Each of the 16 films that contain selenium in this table has its mean nearest-neighbour distance, ionisation energy, minimum direct gap and electron affinity from an r2SCAN calculation run in GPAW 26.7.0.

```
crystal          crystal structure    film  mean nearest-neighbour distance (Å)  ionisation energy (eV)  minimum direct gap (eV)  electron affinity (eV)
ZnSe(10-10)               wurtzite   6.9 Å                               2.3700                   5.929                    2.389                   3.540
CuGeAsSe(11-20)                R3m   7.9 Å                               2.3743                   5.165                    0.622                   4.773
LiGaSe2(110)                 I-42d   6.2 Å                               2.3823                   6.151                    2.812                   3.338
HfTiSe4(010)                P2_1/m   7.7 Å                               2.4562                   6.245                    1.102                   5.239
Cd2SeS(100)                 Pmn2_1   6.3 Å                               2.5179                   5.980                    1.998                   3.982
Li2Se(110)            antifluorite   8.5 Å                               2.5346                   5.471                    3.682                   1.789
GeSnSeS(11-20)                 R3m   8.0 Å                               2.5487                   4.941                    1.330                   3.854
HgSe(110)              zinc blende  10.9 Å                               2.6365                   5.513                    0.592                   4.922
MgSe(001)                rock salt   8.2 Å                               2.6792                   5.612                    3.083                   3.064
CdPbSeS(11-20)                P3m1   4.1 Å                               2.6956                   5.394                    1.717                   4.313
TlSe(101)                   I4/mcm   8.1 Å                               2.7406                   5.192                    1.349                   4.036
SrMgSe2(110)                P4/mmm   5.9 Å                               2.7706                   4.946                    2.057                   2.889
Na4SeS(101)                 P4/mmm  11.5 Å                               2.8393                   4.154                    2.768                   1.387
SnSe(001)                rock salt  15.0 Å                               2.8435                   3.997                    0.242                   3.777
PbSe(001)                rock salt  12.5 Å                               2.8516                   4.612                    1.342                   3.269
CaSe(001)                rock salt   8.8 Å                               2.9337                   4.991                    2.749                   2.242
```

At the top stands Li2Se(110), whose minimum direct gap of 3.682 eV is the largest in the table. At the other end lies SnSe(001), at 0.242 eV. Where the electron affinity is larger, the minimum direct gap is usually smaller. CdPbSeS(11-20) and SnSe(001) do not fit the pattern. The electron affinity of CdPbSeS(11-20), 4.313 eV, is larger than that of SnSe(001), 3.777 eV, but its minimum direct gap is larger: 1.717 eV versus 0.242 eV.